The maximum gap near the Fermi level and substitution energy shown here were calculated for 16 point defects in crystals that contain phosphorus with GPAW at the PBEsol level.

| crystal | crystal structure | defect | max. gap near the Fermi level (eV) | substitution energy (eV) |
|---|---|---|---|---|
| TlPF6 | R-3m | Pb-doped, cell of 32 atoms | 4.801 | 2.3 |
| GeP | – | Si-doped, sheet, cell of 36 atoms | 1.601 | −0.3 |
| AlP | Imm2 | S-doped, −1% biaxial strain in the (110) plane, cell of 32 atoms | 1.262 | 0.1 |
| Al5As2P3 | I-4m2 | Zn-doped, cell of 50 atoms | 1.205 | 1.4 |
| Ge2PBr | – | I-doped, sheet, cell of 32 atoms | 1.098 | 0.3 |
| SrCdPI | Pmm2 | Hg-doped, cell of 32 atoms | 0.985 | 0.0 |
| ZnGeP2 | I-42d | Cu-doped, cell of 40 atoms | 0.936 | 0.8 |
| Al4As3P | Pmm2 | C-doped, −2.4% biaxial strain in the (001) plane, cell of 32 atoms | 0.872 | 2.1 |
| Li4Zn4As3P | P-43m | Al-doped, cell of 24 atoms | 0.851 | 0.8 |
| Al5In3P8 | Cm | Ge-doped, cell of 32 atoms | 0.835 | 1.9 |
| Li3P | P6_3/mmc | As-doped, +2% biaxial strain in the (0001) plane, cell of 72 atoms | 0.701 | 0.0 |
| CuP2 | P2_1/c | Zn-doped, cell of 24 atoms | 0.692 | 0.8 |
| CdGeP2 | I-42d | Tl-doped, cell of 32 atoms | 0.473 | 1.3 |
| AlIn4P5 | R3m | Pb-doped, cell of 30 atoms | 0.413 | 1.6 |
| Zn3P2 | Ia-3 | S-doped, cell of 40 atoms | 0.335 | −0.3 |
| B5Sb2AsP2 | R3m | Bi-doped, cell of 30 atoms | 0.256 | 1.2 |

Substitution energy and maximum gap near the Fermi level do not appear to be linked in any clear way here. The mean substitution energy is 1.4 eV among the 5 crystals that contain aluminium and 0.6 eV among the others.

Each defect is neutral. Its energy assumes that atoms are exchanged with the pure elements.